# Crystals that contain oxygen: effective hole mass and band gap from calculations

The table below lists 7 crystals that contain oxygen with their effective hole mass and band gap. All of these values come from LDA calculations run in Quantum ESPRESSO 7.5. We took the structures as relaxed with PBEsol and did not relax them again.

```
crystal         structure  hole mass (mₑ)  band gap (eV)
SiP2O7             P6_3/m           1.848          5.999
SiO2                I-42d           3.154          5.609
CO2              P4_12_12           1.402          6.461
YBO3     cubic perovskite           0.704          3.100
SrHfO3             I4/mcm           2.219          4.124
KCuO               I4/mmm           4.150          1.235
SiGeO4               Cmmm           1.261          3.044
```

If you scan the band gap column, the top value belongs to CO2 with 6.461 eV and the bottom value to KCuO with 1.235 eV. The effective hole mass and the band gap seem unrelated for these crystals, at least in any way the table makes clear.